### Calculated shear modulus and density of crystals of space group Pm-3m

For 10 crystals of space group Pm-3m, the table lists shear modulus and density. These are calculated values, obtained with PBEsol in CP2K. Unlike the other values, the mean atomic mass does not depend on the calculations, only on the formula.

| crystal | mean atomic mass (u) | shear modulus (GPa) | density (g/cm³) |
|---|---|---|---|
| YIn3N4 | 61.2 | 103.01 | 7.637 |
| ScIn3N4 | 55.7 | 107.54 | 7.428 |
| La4BiSb3 | 141.2 | 30.19 | 6.768 |
| Sn | 118.7 | 13.04 | 6.645 |
| Ti3SnC | 54.9 | 44.37 | 6.059 |
| Ba3ZnO | 98.7 | 16.36 | 5.037 |
| Y4PS3 | 60.3 | 60.31 | 4.825 |
| Sr3ZnO | 68.8 | 20.37 | 4.193 |
| Sr3AsBr3 | 82.5 | 19.73 | 4.005 |
| Ca3ZnO | 40.3 | 31.54 | 3.029 |

If you compare two crystals, the one with the higher shear modulus usually has the lower mean atomic mass. Take YIn3N4 and Ca3ZnO, which do not fit: the shear modulus of YIn3N4 is higher (103.01 GPa, against 31.54 GPa for Ca3ZnO), whilst its mean atomic mass is higher (61.2 u, against 40.3 u).